# A table of films with (110) faces with their electron affinity, mean nearest-neighbour distance, minimum direct gap and ionisation energy

We consider 13 films with (110) faces. Their electron affinity, mean nearest-neighbour distance, minimum direct gap and ionisation energy, given in the table, are results of PBE calculations carried out in VASP.

```
crystal         crystal structure                     film  electron affinity (eV)  mean nearest-neighbour distance (Å)  minimum direct gap (eV)  ionisation energy (eV)
BaPbCl4(110)                    –  10 Å, Pb at the surface                   3.222                                2.929                    3.775                     6.8
Cs2LiCl3(110)                Cmcm                   12.6 Å                   1.230                                2.708                    4.337                     5.6
In3SbP2(110)                    –  13 Å, Sb at the surface                   3.900                                2.591                    0.376                     4.3
ZnSe(110)             zinc blende                   12.2 Å                   4.063                                2.444                    1.639                     5.7
Ga5As3P2(110)                   –   10 Å, P at the surface                   4.231                                2.431                    0.928                     5.1
BAs(110)              zinc blende                   10.2 Å                   4.728                                2.052                    1.576                     5.1
Zn3SO2(110)                Cmc2_1                   10.4 Å                   4.681                                2.027                    1.692                     6.4
Li2O(110)            antifluorite                    8.2 Å                   1.492                                1.956                    3.370                     4.8
MgO(110)              zinc blende                   11.4 Å                   2.676                                1.954                    3.025                     5.5
InAlN2(110)                 I-42d                    8.4 Å                   4.360                                1.929                    0.920                     5.2
Al2Ga2PN3(110)               Fmm2                    7.2 Å                   3.829                                1.921                    0.783                     4.3
Si2N2O(110)                Cmc2_1                   18.9 Å                   3.020                                1.669                    3.844                     6.7
LiBO2(110)                  I-42d                    7.4 Å                   1.036                                1.554                    5.690                     6.5
```

The electron affinity and the minimum direct gap tend to move in opposite directions: where the electron affinity is larger, the minimum direct gap is mostly smaller. Consider, as a counterexample, Zn3SO2(110) and Al2Ga2PN3(110). The electron affinity is 4.681 eV for Zn3SO2(110) and 3.829 eV for Al2Ga2PN3(110), whereas the minimum direct gap is 1.692 eV and 0.783 eV, so the minimum direct gap of Zn3SO2(110) is larger despite its larger electron affinity.